Density, Fermi velocity and volume per atom of crystals that contain nickel

This memo covers 12 crystals that contain nickel. Their density, Fermi velocity and volume per atom come from PBEsol calculations run in VASP and are given in the table that follows.

| crystal | density (g/cm³) | mean Fermi velocity (×10⁵ m/s) | volume per atom (Å³) |
|---|---|---|---|
| MnNiSbI (P3m1) | 7.47 | 3.736 | 20.14 |
| InNi2Ge (Heusler) | 9.19 | 6.102 | 13.76 |
| NiAu (CsCl type) | 15.59 | 2.458 | 13.62 |
| HfNi2 (I4/mmm) | 12.04 | 3.406 | 13.60 |
| NiRu3 (Immm) | 11.74 | 3.457 | 12.80 |
| CoNiIrW (Pmmm) | 16.44 | 2.547 | 12.47 |
| AlNiCuRh (P4mm) | 8.59 | 2.921 | 12.19 |
| Ni2SiGe (Heusler) | 7.66 | 6.354 | 11.81 |
| Ni3Pd (P-6m2) | 10.05 | 1.972 | 11.66 |
| Ni2CuIr (Pmmm) | 13.29 | 2.042 | 11.66 |
| FeNi (P4/nmm) | 8.87 | 2.988 | 10.72 |
| Be3Ni (Cu3Au type) | 4.27 | 8.307 | 8.33 |

In most rows, a higher Fermi velocity is paired with a lower density. Treat this as a tendency, not a rule. When NiRu3 and AlNiCuRh are compared, the tendency is reversed: NiRu3 has the higher Fermi velocity, 3.457 ×10⁵ m/s against 2.921 ×10⁵ m/s, yet its density is higher, 11.74 g/cm³ against 8.59 g/cm³.

CoNiIrW and Ni3Pd form a further exception. CoNiIrW has 2.547 ×10⁵ m/s for its Fermi velocity and Ni3Pd has 1.972 ×10⁵ m/s, so the Fermi velocity of CoNiIrW is higher. Even so, CoNiIrW has a density of 16.44 g/cm³, which is higher than the 10.05 g/cm³ of Ni3Pd. The Fermi velocity spans a range from 1.972 ×10⁵ m/s for Ni3Pd up to 8.307 ×10⁵ m/s for Be3Ni. Keep in mind that these calculations say nothing about whether every crystal listed can actually be made. Some are known only on paper.